The following table summarises calculated defect formation energy, maximum shift of a host atom, outward shift of the neighbours and density of states near the Fermi level for 8 point defects in crystals that contain silicon, obtained with PBEsol in VASP.

```
crystal	crystal structure	defect	defect formation energy (eV)	max. shift of a host atom (Å)	mean outward shift of neighbours (Å)	DOS within 0.4 eV of the Fermi level (states/eV per atom)
HfTiSi4	F222	Ti-on-Si antisite (10-fold site), cell of 36 atoms	1.1	0.186	0.021	0.41
FePdSi4	R-3m	Fe vacancy, cell of 23 atoms	2.0	0.479	-0.073	0.42
Li2Si	R-3m	Si vacancy, cell of 23 atoms	1.1	0.585	-0.334	0.26
CoNi3Si8	Pmmm	Co-on-Si antisite (next to 4 Ni), cell of 24 atoms	0.6	0.235	0.147	0.37
Si2Ge5Sn	P3m1	Ge-on-Si antisite (site 1 of 2), cell of 32 atoms	-0.1	0.037	0.036	0.10
WSiC2	R3m	C vacancy (4-fold site), cell of 27 atoms	0.3	0.539	0.021	0.40
FePtSi4	R-3m	Si vacancy (3-fold site), cell of 23 atoms	2.4	0.120	-0.035	0.47
TiTaSi4	Amm2	Ta vacancy, cell of 29 atoms	1.2	0.208	-0.122	0.31
```

The two ends of the range in defect formation energy are marked by the Si vacancy in FePtSi4, with 2.4 eV, and by the Ge-on-Si antisite in Si2Ge5Sn, with −0.1 eV. On the whole, the density of states near the Fermi level follows the defect formation energy, with crystals of higher defect formation energy mostly showing a higher density of states near the Fermi level. A counterexample is provided by the Si vacancy in Li2Si, whose defect formation energy of 1.1 eV is higher than the 0.3 eV of the C vacancy in WSiC2, while its density of states near the Fermi level of 0.26 states/eV per atom is lower than that of the C vacancy in WSiC2, which is 0.40 states/eV per atom. The energies listed are for neutral defects, where atoms are exchanged with the pure elements.